## Crystals of space group P321 compared by minimum direct gap, density and mean nearest-neighbour distance

Below are 7 crystals of space group P321. For each, the table gives minimum direct gap, density and mean nearest-neighbour distance, calculated with LDA in VASP.

| crystal | minimum direct gap (eV) | density (g/cm³) | mean nearest-neighbour distance (Å) |
|---|---|---|---|
| Ba3TaGa3Si2O14 | 4.02 | 5.643 | 1.85 |
| Ba3NbGa3Si2O14 | 3.73 | 5.189 | 1.85 |
| Ba3VGa3Si2O14 | 1.98 | 5.128 | 1.84 |
| ZrSiO4 | 4.50 | 2.540 | 1.75 |
| SnSiO4 | 2.22 | 3.044 | 1.74 |
| TiSiO4 | 3.62 | 2.102 | 1.69 |
| SiGeO4 | 3.67 | 2.753 | 1.67 |

Mean nearest-neighbour distance and density tend to move together. Where the mean nearest-neighbour distance is larger, the density is mostly higher. ZrSiO4 goes against this. Its mean nearest-neighbour distance is larger than that of SnSiO4, 1.75 Å against 1.74 Å. Yet its density is lower: 2.540 g/cm³ against 3.044 g/cm³.